Calculated minimum optical phonon frequency and mean nearest-neighbour distance for crystals of space group P3m1

All 17 crystals of space group P3m1 in the table were run through UPET 0.3.1 with PET-MAD-S 1.6 to obtain their minimum optical phonon frequency and mean nearest-neighbour distance.

| crystal | min. optical phonon at Γ (cm⁻¹) | mean nearest-neighbour distance (Å) |
|---|---|---|
| ZnAg2SiH8 | -1039.2 | 1.625 |
| HfSi5C6 | 45.3 | 1.908 |
| ScGaIn2N4 | 66.9 | 2.063 |
| SrAlGeH | 123.3 | 2.121 |
| HfTi2MoN4 | 115.3 | 2.137 |
| BaAlSiH | 140.0 | 2.141 |
| Hf2NbC2N | 101.5 | 2.253 |
| ZrSi3Ge4 | -38.6 | 2.438 |
| ZnCdTeSe | 37.9 | 2.558 |
| Al3In3Sb5N | -209.8 | 2.579 |
| Hg4SeS3 | 18.8 | 2.582 |
| Cd3TeSeS | 30.0 | 2.632 |
| Na3Li3P2 | 74.0 | 2.670 |
| Si2Sn3Pb3 | 23.2 | 2.701 |
| InAgAu3 | 45.4 | 2.761 |
| Ti2AlAg | 63.3 | 2.805 |
| Ca2BiCl | 64.9 | 2.900 |

Across these crystals, minimum optical phonon frequency and mean nearest-neighbour distance do not follow each other in any evident way. Range of mean nearest-neighbour distance: from 1.625 Å for ZnAg2SiH8 up to 2.900 Å for Ca2BiCl. In this table, a minus sign on a phonon frequency means that the frequency is imaginary, and with such a mode the structure cannot be stable in its present form.